Runs in Quantum ESPRESSO with LDA gave the mean nearest-neighbour distance and band gap of the 10 crystals of space group R-3m that contain magnesium listed in the table.

```
crystal,mean nearest-neighbour distance (Å),band gap (eV)
MgSiN2,1.97,4.380
MgTe,2.76,1.775
MgZnO2,2.09,2.910
Mg3ZnO4,2.08,3.595
MgAg,2.83,0.000
MgCd,2.97,0.000
Mg,3.12,0.000
MgHgO2,1.99,1.758
MgCl2,2.47,5.365
MgCN2,1.46,3.545
```

The table showed a tendency for the band gap to be smaller in crystals whose mean nearest-neighbour distance was larger. Against this tendency, the band gap of MgCl2 (5.365 eV) was larger than that of MgHgO2 (1.758 eV), even though MgCl2 had the larger mean nearest-neighbour distance (2.47 Å against 1.99 Å). Although the mean nearest-neighbour distance was almost equal for MgSiN2 and MgHgO2 (1.97 Å, 1.99 Å), the band gap was 4.380 eV for MgSiN2 and 1.758 eV for MgHgO2.